## Results: work function and density of states near the Fermi level for films with (001) faces

This table holds the work function and density of states near the Fermi level of 9 films with (001) faces, calculated with r2SCAN+rVV10 in VASP. Before these calculations I had relaxed all crystal structures with PBE.

| crystal | crystal structure | film | work function (eV) | DOS within 0.2 eV of the Fermi level (states/eV per atom) |
|---|---|---|---|---|
| NiB(001) | Cmcm | 6.0 Å | 5.26 | 0.33 |
| PdGe(001) | – | 10 Å, Ge at the surface | 4.70 | 0.50 |
| V2Cl(001) | C222 | 11.5 Å | 4.56 | 1.53 |
| NiSi(001) | Pnma | 5.6 Å | 4.47 | 0.63 |
| HfTa2C3(001) | Immm | 14.4 Å | 4.26 | 0.27 |
| MgPb(001) | C2/m | 21.4 Å | 4.03 | 0.41 |
| TiVSi4(001) | P2/c | 4.1 Å | 3.90 | 0.64 |
| Nb3Mo4(001) | C2/m | 21.3 Å | 3.70 | 0.69 |
| YS(001) | rock salt | 16.6 Å | 2.31 | 0.39 |

The work function ranges from 2.31 eV for YS(001) to 5.26 eV for NiB(001). Set side by side, the densities of states near the Fermi level and work functions of these crystals show no clear pattern.